The table lists the maximum atomic spin moment and change in volume per atom of 14 point defects in crystals that contain calcium, as calculated with r2SCAN in VASP 6.6.1.

```
crystal    crystal structure                      defect  max. spin moment of an atom (μB)  change in volume (%)
SrCaSb                I4/mmm  Pb-doped, cell of 30 atoms                               0.0                 0.107
CaCN2                   R-3m  Ga-doped, cell of 32 atoms                               0.2                 2.890
CaClF                 P4/nmm  Cs-doped, cell of 24 atoms                               0.2                 8.531
CaTaAlO5                C2/c  Cd-doped, cell of 32 atoms                               0.3                 3.859
CaTe2                   Pa-3   P-doped, cell of 24 atoms                               0.3                −1.644
NaCa2TlI6               Amm2  Se-doped, cell of 30 atoms                               0.3                −1.563
CaCl2                   Pnnm  Bi-doped, cell of 24 atoms                               0.5                 2.950
CaF2                fluorite   S-doped, cell of 24 atoms                               0.5                 6.863
CaRhO3                  Cmcm                     5.56% N                               0.5                 0.036
CaMgF4                P4/mmm  Ag-doped, cell of 24 atoms                               0.6                −0.456
CaO                rock salt                     3.7% Ge                               0.7                 3.451
SrCa3F8                Pm-3m                     6.25% O                               0.7                 0.588
CaCo2As2              I4/mmm  Cu-doped, cell of 25 atoms                               1.1                 0.899
CaCu2O2             I4_1/amd                      25% Co                               1.9                 5.682
```

The largest change in volume per atom in the table is found for Cs-doped CaClF (8.531 %), the smallest for P-doped CaTe2 (−1.644 %). When the change in volume per atom and the maximum atomic spin moment are compared across the table, no consistent relation is found.